### Calculated densities of states near the Fermi level for crystals of space group I4/mmm

This table covers densities of states near the Fermi level for 7 crystals of space group I4/mmm. The numbers come from calculations. They were run in VASP with rMS-RPBEl. Before these calculations, the structures were relaxed. The method for that step was r2SCAN. The mean atomic mass is not a calculated result. It follows from the formula.

```
crystal   mean atomic mass (u)  DOS within 0.2 eV of the Fermi level (states/eV per atom)
NbPt8                      184                                                       0.88
Ta8Au                      183                                                       0.74
La4InTe3                   132                                                       0.41
Nb8In                       95                                                       1.03
LaMg2Zn2                    64                                                       0.83
La2NiO4                     57                                                       0.16
Mn2Al                       46                                                       0.96
```

The density of states near the Fermi level and the mean atomic mass show no clear relation in this table. Among these crystals, Nb8In has the highest density of states near the Fermi level. La2NiO4 has the lowest one. Consider the crystals that contain lanthanum. There are 3 of them. On average their density of states near the Fermi level is 0.47 states/eV per atom, against 0.90 states/eV per atom for the others.